# Table of net spin moments per atom: crystals that contain vanadium

This table covers 13 crystals that contain vanadium. Their net spin moments per atom come from PBEsol calculations run in VASP. No calculation enters the mean atomic mass, which the formula alone fixes.

| crystal | net moment per atom (μB) | mean atomic mass (u) |
|---|---|---|
| SrEuVO4 (I4mm) | 1.11 | 50.6 |
| VCo3N (Pm-3m) | 0.89 | 48.3 |
| VMnCS (P3m1) | 0.43 | 37.5 |
| TaVO4 (P-42_1m) | 0.33 | 49.3 |
| TiV2AgO6 (Cm) | 0.30 | 35.4 |
| Nb2VWO8 (Pmmm) | 0.21 | 45.7 |
| HfVO4 (P-4m2) | 0.17 | 48.9 |
| Ti2NbVO8 (C2/m) | 0.17 | 30.6 |
| ZrTiV2O8 (C222) | 0.16 | 30.7 |
| Hf2TiVO8 (P-1) | 0.08 | 48.6 |
| HfTi2VO8 (C222) | 0.08 | 37.8 |
| TiVMo2O8 (P-1) | 0.05 | 34.9 |
| V3Ge (P6_3/mmc) | 0.03 | 56.4 |

The net spin moment per atom ranges from 0.03 μB for V3Ge to 1.11 μB for SrEuVO4. No clear link between the mean atomic mass and the net spin moment per atom appears in these data.